The table below lists the maximum shift of a host atom, defect formation energy and gap between filled and empty levels of 8 point defects in crystals that contain zinc, and every value in it was calculated with PBE in GPAW 26.7.0.

| crystal | crystal structure | defect | max. shift of a host atom (Å) | defect formation energy (eV) | gap between filled and empty levels (eV) |
|---|---|---|---|---|---|
| ZnAlInS4 | R3m | In-on-Zn antisite, cell of 28 atoms | 0.2 | 1.1 | 0.000 |
| ZnS | wurtzite | F interstitial, cell of 37 atoms | 0.2 | -0.6 | 0.000 |
| Zn2SeS | R3m | Zn interstitial, cell of 29 atoms | 0.2 | 2.9 | 0.710 |
| Zn2TeSe | P3m1 | Zn vacancy (site 5 of 6), cell of 35 atoms | 0.2 | 2.1 | 0.000 |
| Cu2ZnSnSe4 | I-4 | Cu vacancy (site 1 of 2), cell of 31 atoms | 0.1 | 0.5 | 0.000 |
| ZnTe | Imm2 | Te vacancy, −3% biaxial strain in the (110) plane, cell of 31 atoms | 0.9 | 2.7 | 1.542 |
| ZnGa2Te4 | I-4 | Te-on-Zn antisite, cell of 35 atoms | 0.5 | 2.3 | 0.589 |
| ZnGeP2 | I-42d | Zn-on-P antisite, cell of 32 atoms | 0.3 | 1.8 | 0.000 |

Of all the crystals listed, the Zn interstitial in Zn2SeS has the highest defect formation energy (2.9 eV) and the F interstitial in ZnS the lowest (-0.6 eV). As a rule of thumb for this table, a larger gap between filled and empty levels mostly comes with a higher defect formation energy, even if not every pair of crystals follows it. The comparison of the Te vacancy in ZnTe with the Zn interstitial in Zn2SeS goes against the trend. Although the Te vacancy in ZnTe has the larger gap between filled and empty levels of the two, 1.542 eV rather than 0.710 eV, its defect formation energy is lower: 2.7 eV against 2.9 eV. The defect energies shown are for neutral defects, with atoms exchanged with the pure elements.